Calculated values of the distance to the site's neighbours and change in volume per atom are given below for 10 point defects in crystals that contain tantalum. They were obtained with MACE-MPA-0, using MACE.

```json
[
  {"crystal": "Ta3AlC2", "crystal structure": "P6_3/mmc", "defect": "25% Fe", "mean distance to neighbours (Å)": 2.9230, "change in volume (%)": -0.74},
  {"crystal": "TaNbAl6", "crystal structure": "C2/m", "defect": "5.56% Ge", "mean distance to neighbours (Å)": 2.7986, "change in volume (%)": -0.21},
  {"crystal": "HfTaNb2C4", "crystal structure": "Cmmm", "defect": "12.5% O", "mean distance to neighbours (Å)": 2.3216, "change in volume (%)": -0.17},
  {"crystal": "TaWMo2", "crystal structure": "Heusler", "defect": "Nb-doped, cell of 32 atoms", "mean distance to neighbours (Å)": 2.7950, "change in volume (%)": 0.43},
  {"crystal": "RbLiTa2O6", "crystal structure": "Pmm2", "defect": "8.33% F", "mean distance to neighbours (Å)": 2.2852, "change in volume (%)": 0.76},
  {"crystal": "TaSi2", "crystal structure": "P6_422", "defect": "Zr-doped, cell of 27 atoms", "mean distance to neighbours (Å)": 2.7326, "change in volume (%)": 1.21},
  {"crystal": "TaGa2SbO8", "crystal structure": "Cmmm", "defect": "Sn-doped, cell of 48 atoms", "mean distance to neighbours (Å)": 2.0803, "change in volume (%)": 1.39},
  {"crystal": "TaNbC2", "crystal structure": "P-6", "defect": "11.1% Pb", "mean distance to neighbours (Å)": 2.6213, "change in volume (%)": 1.48},
  {"crystal": "Ta2O5", "crystal structure": "Cmmm", "defect": "20% F", "mean distance to neighbours (Å)": 2.2777, "change in volume (%)": 2.79},
  {"crystal": "TaVO5", "crystal structure": "Pnma", "defect": "Zr-doped, cell of 28 atoms", "mean distance to neighbours (Å)": 2.1010, "change in volume (%)": 2.92}
]
```

The largest change in volume per atom in the table is found for Zr-doped TaVO5 (2.92 %), and the smallest change in volume per atom for Ta3AlC2 with 25% Fe (−0.74 %). A tendency is seen for the distance to the site's neighbours to decrease as the change in volume per atom increases: crystals with a larger change in volume per atom mostly show a smaller distance to the site's neighbours. The tendency does not hold for Zr-doped TaSi2 and HfTaNb2C4 with 12.5% O. Here Zr-doped TaSi2 has the larger change in volume per atom (1.21 %, against −0.17 % for HfTaNb2C4 with 12.5% O), but its distance to the site's neighbours, 2.7326 Å, is larger than the 2.3216 Å found for HfTaNb2C4 with 12.5% O. A mean change in volume per atom of 1.96 % is obtained for the 4 crystals that contain oxygen, as compared with 0.33 % for the others.